### Band gap, electron affinity and surface energy of films with (010) faces

What follows is a table of 11 films with (010) faces. The band gap, electron affinity and surface energy given for each were calculated in SIESTA with PBE.

\begin{tabular}{lrrrrr}
\hline
crystal & crystal structure & film & band gap (eV) & electron affinity (eV) & surface energy (J/m²) \\
\hline
LuTaO4(010) & C2/c & 16.3 Å & 3.429 & 3.486 & 1.4 \\
GeSnO4(010) & P2\_1/c & 7.5 Å & 0.976 & 6.368 & 1.3 \\
Na3Ag2F5(010) & Immm & 9.7 Å & 1.486 & 3.303 & 0.3 \\
InAlN2(010) & Pna2\_1 & 10.0 Å & 1.267 & 4.251 & 1.7 \\
TaNbO5(010) & P2\_1/m & 9.6 Å & 1.956 & 4.119 & 0.8 \\
LiAg3Br4(010) & C2/m & 4.1 Å & 2.856 & 3.272 & 0.2 \\
Mg3ZnO4(010) & C2/m & 4.5 Å & 0.638 & 3.331 & 2.3 \\
Ba2Ge(010) & Pnma & 10.9 Å & 0.292 & 0.673 & 0.6 \\
AlGa3InAs5(010) & Cm & 8.3 Å & 1.208 & 3.740 & 0.6 \\
CaH2(010) & Pnma & 3.5 Å & 3.685 & 1.695 & 0.6 \\
Ag2Te(010) & P2\_1/c & 6.8 Å & 0.878 & 3.944 & 0.3 \\
\hline
\end{tabular}

The largest band gap in the table belongs to CaH2(010) (3.685 eV), the smallest to Ba2Ge(010) (0.292 eV). The surface energy and the band gap do not appear to be related in any clear way for these crystals.